The densities of crystals of the CsCl type that contain silver

For a first look at crystals of the CsCl type that contain silver, the table shows the densities of 16 of them, as calculated with r2SCAN in the unnamed code. One column is different from the rest: the mean atomic mass follows from the formula and is not a calculated result.

```
crystal  density (g/cm³)  mean atomic mass (u)
AgRe                15.8                147.04
AgW                 14.9                145.86
AgRu                11.4                104.47
LuAg                10.6                141.42
AgMo                10.3                101.91
CdAg                 9.8                110.14
ZnAg                 9.3                 86.62
GdAg                 9.1                132.56
MnAg                 8.1                 81.40
LaAg                 7.4                123.39
AgBr                 6.9                 93.89
AlAg                 6.8                 67.43
ScAg                 6.4                 76.41
LiAg                 6.2                 57.41
MgAg                 6.1                 66.09
CaAg                 4.9                 73.97
```

The highest density belongs to AgRe (15.8 g/cm³), and the lowest to CaAg (4.9 g/cm³). Crystals with a higher density mostly have a higher mean atomic mass as well.

Here is one case that does not fit: the density is 11.4 g/cm³ for AgRu and 9.1 g/cm³ for GdAg, while the mean atomic mass is 104.47 u for AgRu and 132.56 u for GdAg, so AgRu has the lower mean atomic mass of the two. GdAg has the heavier atoms but also the larger volume per atom, 24.307 Å³ compared with 15.273 Å³ for AgRu. The extra room explains why GdAg ends up the less dense of the two.